Listed here are 12 crystals that contain nitrogen together with their Debye temperature, maximum zone-centre phonon frequency without LO shift and shear modulus, which were obtained from PET-MAD-S 1.6 calculations in UPET. As for the mean atomic mass, it is fixed by the formula and does not depend on the calculations.

```
crystal     structure  mean atomic mass (u)  elastic Debye temperature (K)  max. phonon at Γ, no LO shift (cm⁻¹)  shear modulus (GPa)
In8Sb3N5           Pm                  84.6                         198.11                                645.56                   17
HfTaNb2N4       P-6m2                  75.2                         594.41                                686.52                  184
Hf3Nb3CN5        P2/m                  74.7                         472.97                                645.70                  112
Nb2WCN2            C2                  68.3                         644.42                                601.98                  197
NbMo3N4         P-3m1                  54.6                         679.64                                561.09                  177
Hf3Si3N8         R-3m                  52.3                         664.05                                879.26                  159
Ti3TaAl2N2       P3m1                  50.8                         591.92                                596.04                  116
Y4AlN5           R-3m                  45.3                         560.10                                616.75                   91
ZrGe2N4           R3m                  41.8                         554.16                                895.52                   86
ZrTi4N5          Immm                  35.3                         771.91                                586.08                  148
ScTiN2           R-3m                  30.2                         894.24                                621.34                  170
Y2Al5N7          R-3m                  29.3                         824.13                                768.29                  141
```

- Crystals with a higher Debye temperature tend to have a higher shear modulus as well.
- One deviation concerns Y2Al5N7 and HfTaNb2N4, where the Debye temperature is higher for Y2Al5N7 (824.13 K, compared with 594.41 K for HfTaNb2N4) but the shear modulus of Y2Al5N7 (141 GPa) is lower than that of HfTaNb2N4 (184 GPa).
- With 894.24 K, ScTiN2 shows the highest Debye temperature in the table, while the lowest Debye temperature, 198.11 K, belongs to In8Sb3N5.
- On average, crystals that contain titanium (3 of them) show a Debye temperature of 752.69 K, and the others one of 576.89 K.

Some of these crystals exist only on paper, and calculations of this kind cannot show whether all of them can be made.